Worked example: density of states near the Fermi level and mean nearest-neighbour distance of sheets that contain phosphorus

Using the unnamed code at the PBE+D3(BJ) level, we computed the density of states near the Fermi level and mean nearest-neighbour distance of 6 sheets that contain phosphorus. The table collects these results.

```
crystal	form	DOS within 0.2 eV of the Fermi level (states/eV per atom)	mean nearest-neighbour distance (Å)
TiGePTe2	single layer	0.449	2.65
WPI	3 layers	0.379	2.56
MoPBr	4 layers	0.361	2.49
MoPI	4 layers	0.357	2.55
As4P3I3	2 layers	0.344	2.46
NiPS3	single layer	0.227	2.13
```

Compare the density of states near the Fermi level with the mean nearest-neighbour distance: where one is higher, the other is usually larger too. Compare MoPBr with MoPI. Although MoPBr has the higher density of states near the Fermi level of the two (0.361 states/eV per atom against 0.357 states/eV per atom), its mean nearest-neighbour distance of 2.49 Å is smaller than the 2.55 Å of MoPI. The mean nearest-neighbour distance ranges from 2.13 Å for NiPS3 to 2.65 Å for TiGePTe2.